The table below lists the minimum direct gap, ionisation energy and electron affinity of 11 films that contain tin, calculated with LAK in VASP. The geometries were taken from an earlier relaxation with PBEsol.

```
crystal         crystal structure              film  minimum direct gap (eV)  ionisation energy (eV)  electron affinity (eV)
SnF2(111)                fluorite            16.7 Å                    3.595                     5.7                     2.3
HfSnO4(010)                  Cmmm            13.6 Å                    2.631                     7.7                     5.2
SnSiO4(010)                  Cmmm             9.7 Å                    2.064                     7.3                     5.3
GeSnO4(010)                  Cmmm             6.6 Å                    1.985                     8.1                     6.1
SiSn(110)             zinc blende   8.5 Å, H-capped                    1.745                     4.8                     3.1
MgSnN2(11-20)                P3m1             3.4 Å                    1.707                     5.8                     4.2
Ge2SnS3(11-20)               P3m1             7.7 Å                    1.266                     4.9                     3.6
SnPb4Se5(010)                R-3m             8.6 Å                    1.178                     4.6                     3.4
PbSnS2(10-10)                R-3m             7.1 Å                    1.172                     5.1                     3.9
Si5Sn(010)                   Imm2  17.8 Å, H-capped                    1.034                     4.5                     3.5
Sn3Se2S(10-10)              P-3m1            10.8 Å                    0.474                     4.4                     3.9
```

The electron affinity ranges from 2.3 eV for SnF2(111) to 6.1 eV for GeSnO4(010). A positive relation between ionisation energy and electron affinity is apparent. Crystals whose ionisation energy is higher generally have a larger electron affinity, though not in every case. An exception is SnF2(111). Its ionisation energy (5.7 eV) is higher than that of Sn3Se2S(10-10) (4.4 eV), yet its electron affinity, 2.3 eV, is smaller than the 3.9 eV of Sn3Se2S(10-10). Crystals that contain oxygen, 3 in number, show a mean electron affinity of 5.5 eV, while the others show 3.5 eV. Although SnF2(111) and MgSnN2(11-20) are close in ionisation energy, at 5.7 eV and 5.8 eV, their electron affinity differs markedly, being 2.3 eV and 4.2 eV respectively.